We ran PBE+D3(BJ) calculations in VASP for 21 point defects in crystals that contain tantalum. The table gives the resulting maximum shift of a host atom and density of states near the Fermi level for each of them.

```
crystal     crystal structure                                               defect  max. shift of a host atom (Å)  DOS within 0.4 eV of the Fermi level (states/eV per atom)
Ta2WMoSe8                Pmm2  Se vacancy (next to 2 Ta and 1 W), cell of 23 atoms                           0.17                                                       0.40
TaSeS                    P3m1           Se vacancy (site 4 of 4), cell of 35 atoms                           0.63                                                       0.58
Ta2W2SeS7                P3m1     Se-on-S antisite (site 7 of 7), cell of 36 atoms                           0.05                                                       0.32
TaW3S8                   Pmm2            W vacancy (site 3 of 3), cell of 23 atoms                           0.08                                                       0.54
TaWSeS3                  P3m1                    S-on-W antisite, cell of 24 atoms                           0.14                                                       0.51
Ta3NbS8                  C2/m    Nb-on-Ta antisite (site 1 of 2), cell of 24 atoms                           0.01                                                       0.45
TaSbSe2S2               P-6m2                  Sb-on-Se antisite, cell of 24 atoms                           0.46                                                       0.32
Ta2Se                  P4/nmm           Ta vacancy (8-fold site), cell of 23 atoms                           0.16                                                       0.48
TaMo3Se2S6               P3m1           Mo vacancy (site 3 of 3), cell of 35 atoms                           0.26                                                       0.39
TaMoTe2S2               P-6m2                    Cu interstitial, cell of 25 atoms                           0.37                                                       0.57
TaSe2                P6_3/mmc           Ta vacancy (site 2 of 2), cell of 35 atoms                           0.09                                                       0.53
TaWSe2S2                 P3m1     S-on-Se antisite (next to 3 W), cell of 24 atoms                           0.02                                                       0.35
TaW2MoS8                 P3m1                    Ta interstitial, cell of 37 atoms                           1.43                                                       0.33
TaWSe3S                  P3m1                    Se interstitial, cell of 25 atoms                           1.22                                                       0.16
Ti3TaSe8                P-3m1           Ti vacancy (site 1 of 2), cell of 35 atoms                           0.13                                                       0.50
TaVSe4                  P-6m2           Se vacancy (next to 3 V), cell of 23 atoms                           0.72                                                       0.62
TaS2                 P6_3/mmc                     N interstitial, cell of 25 atoms                           0.77                                                       0.42
TaWMo2Se8                P3m1                    Li interstitial, cell of 37 atoms                           0.17                                                       0.32
Ta2PdS6                  C2/m                  Pd-on-Ta antisite, cell of 27 atoms                           0.33                                                       0.20
TaNbW2Se8                Pmm2                     O interstitial, cell of 25 atoms                           0.57                                                       0.24
TaNbPdS6                   Cm                     H interstitial, cell of 28 atoms                           0.10                                                       0.18
```

Among these crystals, the Ta interstitial in TaW2MoS8 has the largest maximum shift of a host atom, at 1.43 Å, while the Nb-on-Ta antisite in Ta3NbS8 has the smallest maximum shift of a host atom, at 0.01 Å. We see no clear connection between the density of states near the Fermi level and the maximum shift of a host atom across these crystals.